Listed below are the surface energy and mean nearest-neighbour distance of 10 films with (0001) faces. All values were calculated with MACE-MPA-0 using MACE 0.3.16.

```
crystal         crystal structure    film  surface energy (J/m²)  mean nearest-neighbour distance (Å)
ZnSnO3(0001)                  R-3  18.7 Å                  0.474                                2.031
CaSnO3(0001)                  R-3  15.2 Å                  0.875                                2.125
Re(0001)                 P6_3/mmc  11.2 Å                  2.792                                2.691
Ru(0001)                      hcp  17.2 Å                  2.679                                2.636
MnFe2Ni9(0001)              P-3m1  12.1 Å                  2.522                                2.478
LiTaO3(0001)                  R-3   9.7 Å                  0.295                                1.949
VSi2(0001)                 P6_422   6.3 Å                  1.866                                2.475
TaNb2Ru9(0001)              P-3m1  20.0 Å                  2.231                                2.704
NbC(0001)                P6_3/mmc   6.7 Å                  2.086                                2.133
Rh(0001)                      hcp   6.5 Å                  1.751                                2.712
```

A mean nearest-neighbour distance of 2.712 Å is calculated for Rh(0001), the largest value in the table. The smallest, 1.949 Å, belongs to LiTaO3(0001). A tendency is seen for the mean nearest-neighbour distance to be larger in crystals whose surface energy is higher. MnFe2Ni9(0001) does not follow this tendency. Compared with Rh(0001), it has the higher surface energy (2.522 J/m² against 1.751 J/m²), but the smaller mean nearest-neighbour distance (2.478 Å against 2.712 Å). Ru(0001) and TaNb2Ru9(0001) also run counter to the tendency, since for Ru(0001) a higher surface energy (2.679 J/m² vs. 2.231 J/m² for TaNb2Ru9(0001)) is accompanied by a smaller mean nearest-neighbour distance (2.636 Å vs. 2.704 Å for TaNb2Ru9(0001)).